This table gives the maximum gap near the Fermi level, change in volume per atom and distance to the site's neighbours of 21 point defects in crystals that contain oxygen as calculated with PBEsol in VASP.

| crystal | crystal structure | defect | max. gap near the Fermi level (eV) | change in volume (%) | mean distance to neighbours (Å) |
|---|---|---|---|---|---|
| Mg2SiO4 | Imma | Ga-doped, cell of 28 atoms | 3.101 | 2.4 | 2.15 |
| MgMoO4 | P2/c | 12.5% P | 1.033 | 9.9 | 2.22 |
| HfSi2SnO8 | I-4m2 | In-doped, cell of 36 atoms | 2.437 | 4.0 | 1.96 |
| SrTiO3 | cubic perovskite | 14.3% La | 2.042 | 0.2 | 2.71 |
| Li2TiGeO5 | P4/nmm | Ga-doped, cell of 36 atoms | 3.728 | 1.1 | 1.84 |
| TiSiN2O | Cm | 16.7% F | 2.098 | 0.0 | 1.92 |
| NaLaO2 | R-3m | Li-doped, cell of 28 atoms | 3.942 | −1.0 | 2.55 |
| SiGeO4 | C222_1 | V-doped, cell of 24 atoms | 3.252 | 2.9 | 1.78 |
| AlAgO2 | Pna2_1 | S-doped, cell of 32 atoms | 0.390 | 3.5 | 2.25 |
| Sr2TiO4 | I4/mmm | Zr-doped, cell of 35 atoms | 2.127 | 2.6 | 2.06 |
| BaTiO3 | Amm2 | 8.33% Cl | 1.849 | 6.0 | 2.36 |
| NaTi2BiO6 | R3 | 25% Nb | 2.448 | 1.2 | 1.99 |
| BiFeO3 | R3c | Sn-doped, cell of 30 atoms | 0.300 | −0.8 | 2.14 |
| Mg2Zn3O5 | Cm | Ga-doped, cell of 30 atoms | 1.455 | 0.9 | 1.89 |
| MgO | rock salt | Sr-doped, cell of 54 atoms | 4.372 | 3.4 | 2.30 |
| ZrHfSi2O8 | I-4 | N-doped, cell of 24 atoms | 2.853 | 0.8 | 1.73 |
| ScBiO3 | R3c | Hf-doped, cell of 30 atoms | 2.901 | 0.6 | 2.08 |
| MgZn3O4 | Pm | 12.5% N | 0.948 | 0.2 | 1.96 |
| TiO2 | P6_222 | 5.56% Br | 3.384 | 2.0 | 2.48 |
| ZrHfO4 | Pc | 12.5% N | 2.946 | 1.0 | 2.22 |
| In2Si2O7 | C2/m | Sb-doped, cell of 33 atoms | 1.700 | 2.7 | 1.96 |

For this set of crystals, knowing the distance to the site's neighbours says little about the change in volume per atom.